The table lists the density of states near the Fermi level, lattice parameter a and formation energy of 10 crystals of space group P3m1 that contain nitrogen, calculated with SCAN in VASP 6.6.1. These calculations say nothing about whether each crystal can be made. Some of them exist only on paper.

```json
[
  {"crystal": "Ga2PN", "DOS within 0.2 eV of the Fermi level (states/eV per atom)": 0.06, "a (Å)": 3.511, "formation energy (eV/atom)": -0.250},
  {"crystal": "TiVMoN3", "DOS within 0.2 eV of the Fermi level (states/eV per atom)": 0.49, "a (Å)": 2.931, "formation energy (eV/atom)": -1.126},
  {"crystal": "GaInSbN", "DOS within 0.2 eV of the Fermi level (states/eV per atom)": 0.18, "a (Å)": 3.890, "formation energy (eV/atom)": 0.079},
  {"crystal": "NbVCN", "DOS within 0.2 eV of the Fermi level (states/eV per atom)": 0.50, "a (Å)": 2.931, "formation energy (eV/atom)": -0.849},
  {"crystal": "TiTaNbN3", "DOS within 0.2 eV of the Fermi level (states/eV per atom)": 0.42, "a (Å)": 3.050, "formation energy (eV/atom)": -1.318},
  {"crystal": "In3AsPN", "DOS within 0.2 eV of the Fermi level (states/eV per atom)": 0.10, "a (Å)": 3.989, "formation energy (eV/atom)": -0.056},
  {"crystal": "In2PN", "DOS within 0.2 eV of the Fermi level (states/eV per atom)": 0.10, "a (Å)": 3.832, "formation energy (eV/atom)": -0.021},
  {"crystal": "Ga2AsN", "DOS within 0.2 eV of the Fermi level (states/eV per atom)": 0.12, "a (Å)": 3.575, "formation energy (eV/atom)": -0.110},
  {"crystal": "HfTiNbN3", "DOS within 0.2 eV of the Fermi level (states/eV per atom)": 0.38, "a (Å)": 3.110, "formation energy (eV/atom)": -1.657},
  {"crystal": "TiNbRuN3", "DOS within 0.2 eV of the Fermi level (states/eV per atom)": 0.31, "a (Å)": 3.108, "formation energy (eV/atom)": -0.818}
]
```

At the top of the density of states near the Fermi level scale stands NbVCN with 0.50 states/eV per atom, at the bottom Ga2PN with 0.06 states/eV per atom. The density of states near the Fermi level broadly decreases as the lattice parameter a increases across the table. Compared with Ga2PN, GaInSbN has a larger lattice parameter a (3.890 Å against 3.511 Å) but a higher density of states near the Fermi level (0.18 states/eV per atom against 0.06 states/eV per atom), contrary to the trend.